## Calculated maximum atomic spin moment, outward shift of the neighbours and maximum shift of a host atom of point defects in crystals that contain aluminium

Calculated values of the maximum atomic spin moment, outward shift of the neighbours and maximum shift of a host atom for 10 point defects in crystals that contain aluminium are summarized below. The calculations used PBEsol as implemented in VASP.

\begin{tabular}{lrrrrr}
\hline
crystal & crystal structure & defect & max. spin moment of an atom (μB) & mean outward shift of neighbours (Å) & max. shift of a host atom (Å) \\
\hline
Eu2Al3Ga & R-3m & Ga-on-Al antisite, cell of 24 atoms & 6.53 & 0.0 & 0.03 \\
MnAlCu2 & Heusler & Cu-on-Mn antisite, cell of 32 atoms & 3.30 & 0.0 & 0.01 \\
AlFe2Mo & I4/mmm & Al-on-Mo antisite, cell of 32 atoms & 0.76 & 0.0 & 0.02 \\
AlGa2N3 & P3m1 & Ga vacancy (site 1 of 4), cell of 47 atoms & 0.47 & 0.2 & 0.24 \\
AlIn2N3 & Cm & In vacancy (site 3 of 4), cell of 35 atoms & 0.43 & 0.1 & 0.16 \\
ScAlIn2O6 & R3 & In vacancy (site 1 of 2), cell of 39 atoms & 0.42 & 0.2 & 0.37 \\
Ba2TaAlO6 & Fm-3m & Ta vacancy, cell of 39 atoms & 0.41 & 0.2 & 0.17 \\
AlIn3O6 & R3 & Al vacancy, cell of 39 atoms & 0.28 & 0.2 & 0.24 \\
Y2AlN3 & R3 & N vacancy (next to 1 Al and 3 Y), cell of 23 atoms & 0.13 & 0.0 & 0.11 \\
Al2AsP & R3m & P vacancy, +1.2\% biaxial strain in the (0001) plane, cell of 27 atoms & 0.05 & -0.2 & 0.58 \\
\hline
\end{tabular}

Crystals with a larger maximum atomic spin moment tend to have a smaller maximum shift of a host atom, although the trend is not strict. An example that departs from the trend is the Ga vacancy in AlGa2N3. Its maximum atomic spin moment of 0.47 μB lies above the 0.13 μB of the N vacancy in Y2AlN3, yet its maximum shift of a host atom is larger: 0.24 Å against 0.11 Å. The maximum atomic spin moment ranges from 0.05 μB for the P vacancy in Al2AsP to 6.53 μB for the Ga-on-Al antisite in Eu2Al3Ga.